# Results for films that contain silver: electron affinity, band gap and ionisation energy

The table lists the electron affinity, band gap and ionisation energy of 6 films that contain silver, calculated with r2SCAN in the unnamed code. The geometries used here were relaxed with PBE in an earlier step.

```
crystal         crystal structure    film  electron affinity (eV)  band gap (eV)  ionisation energy (eV)
LaAgO2(11-20)            P6_3/mmc   7.7 Å                   1.616            2.8                   4.438
AlAgTe2(11-20)               R-3m   8.2 Å                   3.336            2.5                   5.792
CuAgAs2S2(100)             Pmn2_1   5.8 Å                   3.877            1.3                   5.165
Ag4GeCS6(010)                  Cm   5.9 Å                   4.600            1.0                   5.610
CoAgO2(11-20)            P6_3/mmc   5.8 Å                   4.355            0.5                   4.831
TaAgS3(110)                  Cmcm  13.2 Å                   5.568            0.2                   5.783
```

In most pairs, the crystal with the larger electron affinity has the smaller band gap. Compare Ag4GeCS6(010) with CoAgO2(11-20): the electron affinity is 4.600 eV against 4.355 eV, while the band gap is 1.0 eV against 0.5 eV, so Ag4GeCS6(010) has the larger band gap despite the larger electron affinity. At 2.8 eV, the band gap of LaAgO2(11-20) is the largest in the set, and at 0.2 eV, that of TaAgS3(110) is the smallest.